### Calculated effective electron mass, effective hole mass and volume per atom of crystals of space group P3m1 that contain nitrogen

Listed are 11 crystals of space group P3m1 that contain nitrogen together with their effective electron mass, effective hole mass and volume per atom. The numbers come from calculations with r2SCAN, run in VASP.

| crystal | electron mass (mₑ) | hole mass (mₑ) | volume per atom (Å³) |
|---|---|---|---|
| AlInB2N4 | 0.515 | 0.85 | 9.313 |
| Al5BN6 | 0.362 | 0.81 | 9.700 |
| Al5GaN6 | 0.312 | 0.77 | 10.562 |
| ZnSiN2 | 0.262 | 0.74 | 10.476 |
| YGaBN3 | 0.238 | 0.60 | 11.638 |
| Al3GaIn4N8 | 0.156 | 0.44 | 13.081 |
| Y3Sc2AlN6 | 0.271 | 0.41 | 12.511 |
| TiCdN2 | 0.293 | 0.40 | 12.175 |
| AlBPN | 0.422 | 0.38 | 11.450 |
| AlGa3In4N8 | 0.095 | 0.35 | 13.368 |
| Al2GaP2N | 0.217 | 0.32 | 17.221 |

The largest volume per atom in the table belongs to Al2GaP2N, at 17.221 Å³. At the other end, AlInB2N4 has the smallest volume per atom, at 9.313 Å³. As a rough rule in this set, the larger the effective hole mass, the smaller the volume per atom, with some pairs breaking the pattern.

Compare Al3GaIn4N8 with AlBPN. The effective hole mass is 0.44 mₑ for Al3GaIn4N8 and 0.38 mₑ for AlBPN, so Al3GaIn4N8 has the larger effective hole mass. Even so, its volume per atom is larger: 13.081 Å³ against 11.450 Å³. For the 4 entries that contain boron, the volume per atom averages 10.525 Å³. For all other entries the average is 12.771 Å³.